Calculation setup: PBEsol, code VASP. The table gives mean nearest-neighbour distance, band gap and electronic permittivity for 9 crystals that contain caesium. Mean atomic mass is fixed by composition and is listed for reference, not as a result.

\begin{tabular}{lrrrrr}
\hline
crystal & structure & mean nearest-neighbour distance (Å) & band gap (eV) & electronic relative permittivity & mean atomic mass (u) \\
\hline
CsKIBr & P4mm & 3.415 & 3.92 & 2.724 & 95 \\
Cs2ZrI6 & Fm-3m & 3.121 & 1.65 & 4.773 & 124 \\
Cs2LiBiBr6 & Fm-3m & 2.951 & 2.85 & 4.001 & 96 \\
Cs3Bi2Cl9 & P321 & 2.871 & 3.00 & 3.481 & 81 \\
CsAg2Br3 & Cmcm & 2.824 & 2.09 & 3.721 & 98 \\
Cs2TiBr3Cl3 & R3m & 2.693 & 1.62 & 3.712 & 73 \\
CsLiMoS4 & F-43m & 2.494 & 1.54 & 3.736 & 52 \\
CsMo2BO8 & P-3m1 & 1.823 & 3.42 & 3.449 & 39 \\
Cs2LiIrC6N6 & Fm-3m & 1.616 & 5.36 & 2.735 & 39 \\
\hline
\end{tabular}

Of all entries, Cs2ZrI6 has the highest electronic permittivity, at 4.773. CsKIBr has the lowest, at 2.724. Crystals with a higher electronic permittivity tend to have a smaller band gap, though not without exceptions. The tendency breaks for Cs2LiBiBr6 and Cs2TiBr3Cl3. Although the electronic permittivity of Cs2LiBiBr6 (4.001) is higher than that of Cs2TiBr3Cl3 (3.712), the band gap of Cs2LiBiBr6 (2.85 eV) is larger than that of Cs2TiBr3Cl3 (1.62 eV). Another case of this kind concerns Cs2ZrI6 and CsLiMoS4. Of the two, Cs2ZrI6 has the higher electronic permittivity, 4.773 as opposed to 3.736, whereas its band gap is larger: 1.65 eV against 1.54 eV for CsLiMoS4.

As a rule, band gaps calculated with PBEsol come out smaller than measured.